# Results for single layers: work function and density of states near the Fermi level

Listed below are the work function and density of states near the Fermi level of 6 single layers. All values were calculated at the LDA level, with Quantum ESPRESSO 7.5 used throughout. Prior to these calculations, the structures were relaxed with r2SCAN+D3(BJ).

```
crystal,work function (eV),DOS within 0.2 eV of the Fermi level (states/eV per atom)
CoO2,7.959,0.789
NbS2,6.334,0.921
CuSe,5.872,0.685
NbMoSe4,5.756,0.638
Ti2PTe2,5.181,0.482
YCl,4.898,1.744
```

The density of states near the Fermi level ranges from 0.482 states/eV per atom for Ti2PTe2 to 1.744 states/eV per atom for YCl. No clear relation between the work function and the density of states near the Fermi level is apparent in this table.